## Calculated distance to the site's neighbours and density of states near the Fermi level for point defects in crystals that contain nitrogen

The table lists the distance to the site's neighbours and density of states near the Fermi level of 11 point defects in crystals that contain nitrogen, calculated with r2SCAN in VASP.

\begin{tabular}{lrrrr}
\hline
crystal & crystal structure & defect & mean distance to neighbours (Å) & DOS within 0.4 eV of the Fermi level (states/eV per atom) \\
\hline
Na3N & P6/mmm & 8.33\% O & 2.5018 & 0.06 \\
Ta2NbN3 & P-62c & 8.33\% V & 2.1412 & 0.12 \\
Hf4CN3 & C2/m & 6.25\% Zr & 2.3071 & 0.26 \\
Zr2HfCN2 & P-3m1 & B-doped, cell of 24 atoms & 2.3166 & 0.26 \\
Zr3Hf2CN4 & R-3m & 11.1\% Ta & 2.2541 & 0.30 \\
Hf2Ti3NbN6 & C2/m & 16.7\% C & 2.1949 & 0.36 \\
YIn3N4 & Pm-3m & 25\% C & 2.3828 & 0.36 \\
ZrHfTiN3 & Imm2 & O-doped, cell of 30 atoms & 2.3343 & 0.38 \\
WMoN2 & P-6m2 & 11.1\% Sn & 2.8228 & 0.40 \\
WMo3N4 & P-3m1 & V-doped, cell of 32 atoms & 2.1778 & 0.40 \\
Ti3NbN4 & Cmmm & 6.25\% C & 2.1189 & 0.41 \\
\hline
\end{tabular}

In this table, the distance to the site's neighbours and the density of states near the Fermi level show no clear relation. The distance to the site's neighbours ranges from 2.1189 Å for Ti3NbN4 with 6.25% C to 2.8228 Å for WMoN2 with 11.1% Sn.